Table of formation energy, density and mean nearest-neighbour distance: crystals of space group Cmmm that contain chlorine

Below are the formation energy, density and mean nearest-neighbour distance for 6 crystals of space group Cmmm that contain chlorine. All values are my own calculations, done with PET-OMAD-S in UPET.

```
crystal        formation energy (eV/atom)  density (g/cm³)  mean nearest-neighbour distance (Å)
TlBiCl4                            -0.990            4.465                               2.7580
CsAsCl4                            -1.079            2.833                               2.6166
Cs2InAgBr3Cl3                      -1.310            4.494                               2.7898
Cs2SnPbBr3Cl3                      -1.436            4.229                               3.0443
Li6ICl5                            -1.741            2.641                               2.5115
Li4BrCl3                           -1.812            2.585                               2.5562
```

As a rule in this table, a higher density goes together with a higher formation energy. An exception is Cs2InAgBr3Cl3: its density is higher than that of TlBiCl4 (4.494 g/cm³ against 4.465 g/cm³), yet its formation energy is lower (-1.310 eV/atom against -0.990 eV/atom). I get the highest formation energy for TlBiCl4, at -0.990 eV/atom, and the lowest formation energy for Li4BrCl3, at -1.812 eV/atom.